Crystals of space group F-43m: elastic constant C11, degree of spin polarisation near the Fermi level, bulk modulus and maximum atomic spin moment

This table summarizes calculated values of elastic constant C11, degree of spin polarisation near the Fermi level, bulk modulus and maximum atomic spin moment for 12 crystals of space group F-43m. Each value comes from PBEsol, as implemented in the unnamed code.

\begin{tabular}{lrrrr}
\hline
crystal & C11 (GPa) & degree of spin polarisation (\%) & bulk modulus (GPa) & max. spin moment of an atom (μB) \\
\hline
Fe2PtSn & 186.09 & 39.53 & 177.91 & 2.90 \\
Fe2NiSn & 190.64 & 48.32 & 170.90 & 2.73 \\
Fe2CoPb & 191.63 & 36.05 & 162.07 & 2.76 \\
Fe2IrSn & 212.99 & 9.95 & 200.90 & 2.91 \\
Fe2CoSn & 230.59 & 15.99 & 186.02 & 2.73 \\
Ti2TaW & 237.81 & 0.02 & 181.90 & 0.10 \\
Fe2RuSn & 247.65 & 45.81 & 199.72 & 2.86 \\
MnAlFeCo & 256.58 & 96.42 & 216.04 & 2.28 \\
MnFePdSi & 269.12 & 56.90 & 212.29 & 3.11 \\
Fe2CoGe & 283.88 & 30.27 & 226.19 & 2.66 \\
BaCaAlRuO6 & 292.15 & 17.08 & 175.78 & 1.37 \\
MnCoRuSi & 359.25 & 98.44 & 255.89 & 2.82 \\
\hline
\end{tabular}

Of all entries, MnCoRuSi shows the highest bulk modulus and Fe2CoPb the lowest. Crystals with a higher elastic constant C11 tend to have a higher bulk modulus as well. Among the departures from this tendency is BaCaAlRuO6. Its elastic constant C11 of 292.15 GPa exceeds the 212.99 GPa of Fe2IrSn, whereas its bulk modulus (175.78 GPa) is lower than the 200.90 GPa found for Fe2IrSn. If we separate the 3 crystals that contain manganese from the rest, their mean bulk modulus is 228.07 GPa, against 186.82 GPa for the others. The series Fe2CoGe 226.19 GPa, Fe2CoSn 186.02 GPa, Fe2CoPb 162.07 GPa shows the bulk modulus falling at every step as one element descends its group.